# Crystals of space group P4mm: elastic constant C13, mean nearest-neighbour distance, bulk modulus and elastic constant C11

Below you'll find elastic constant C13, mean nearest-neighbour distance, bulk modulus and elastic constant C11 for 6 crystals of space group P4mm. These are calculated values (PBE, run in Quantum ESPRESSO).

| crystal | C13 (GPa) | mean nearest-neighbour distance (Å) | bulk modulus (GPa) | C11 (GPa) |
|---|---|---|---|---|
| CsTlICl | 3.59 | 3.27 | 9.6 | 19.22 |
| CsRbClF | 8.57 | 2.94 | 13.4 | 25.78 |
| TiSnPb2O6 | 53.05 | 2.06 | 70.7 | 174.10 |
| Ti2SnPbO6 | 41.67 | 1.97 | 62.1 | 210.31 |
| Ba2TiPbO6 | 63.39 | 2.16 | 104.7 | 230.55 |
| SrTi2PbO6 | 69.84 | 2.02 | 75.3 | 275.14 |

The bulk modulus ranges from 9.6 GPa for CsTlICl up to 104.7 GPa for Ba2TiPbO6. Broadly, the crystals with a higher elastic constant C13 are the ones with a higher bulk modulus, though there are exceptions. It doesn't hold for SrTi2PbO6 and Ba2TiPbO6. With 69.84 GPa against 63.39 GPa, SrTi2PbO6 has the higher elastic constant C13 of the two, yet its bulk modulus (75.3 GPa) is lower than that of Ba2TiPbO6 (104.7 GPa).